This brief covers 8 crystals of three elements. Their band gaps, as listed in the table, were calculated with PBE0 in VASP 6.6.1. The structures used here are those obtained from an earlier relaxation with PBE. Mean atomic mass is included as a quantity fixed by the formula, independent of the calculations.

| crystal | mean atomic mass (u) | band gap (eV) |
|---|---|---|
| TaFeSb (half-Heusler) | 120 | 2.35 |
| HgPb4S5 (I-4m2) | 119 | 2.21 |
| Ga2AsP (R3m) | 61 | 2.30 |
| Mg4TeSe3 (P-43m) | 58 | 3.69 |
| Al5As3P2 (R3m) | 42 | 2.76 |
| GaCuO2 (P6_3/mmc) | 41 | 2.92 |
| HfSi3O8 (C2/m) | 33 | 5.99 |
| TiSiO4 (Cmmm) | 23 | 3.42 |

In terms of band gap, HfSi3O8 (5.99 eV) and HgPb4S5 (2.21 eV) mark the two ends of the range. As a rule, though not without exception, the crystals with a higher mean atomic mass show a smaller band gap. The tendency does not hold for Mg4TeSe3 and GaCuO2. Although Mg4TeSe3 has a higher mean atomic mass (58 u, against 41 u for GaCuO2), its band gap of 3.69 eV is larger than the 2.92 eV of GaCuO2. Separating the table into the 3 crystals that contain oxygen and the rest gives mean values of band gap of 4.11 eV and 2.66 eV, respectively.